We calculated formation energy, density and volume per atom for 9 crystals of space group C2/c with SevenNet-0, using SevenNet 0.13.0, and put the results in the table below. The mean atomic mass is fixed by the formula alone and isn't an output of the calculations.

```
crystal    formation energy (eV/atom)  density (g/cm³)  mean atomic mass (u)  volume per atom (Å³)
TiSiGe                        −0.5106              5.4                 49.53                15.160
Li2PbO2                       −1.4495              5.6                 50.62                15.079
LiNbO3                        −2.4645              3.9                 29.57                12.630
ScAuO3                        −1.7600              7.3                 57.98                13.255
SnO2                          −1.4301              5.0                 50.24                16.695
CeHfO4                        −3.5068              8.2                 63.77                12.959
LiAlSi2O6                     −2.8148              3.1                 18.61                10.058
FeAs4                         −0.1654              6.4                 71.11                18.326
Ta2VC3                        −0.5526             11.7                 74.81                10.593
```

- Of all the crystals listed, FeAs4 comes out with the highest formation energy, −0.1654 eV/atom, while CeHfO4 has the lowest, −3.5068 eV/atom.
- Roughly speaking, crystals with a higher formation energy tend to have a larger volume per atom too.
- Ta2VC3 and ScAuO3 don't follow the trend. The formation energy of Ta2VC3 is −0.5526 eV/atom, that of ScAuO3 −1.7600 eV/atom, yet Ta2VC3 has the smaller volume per atom: 10.593 Å³ against 13.255 Å³.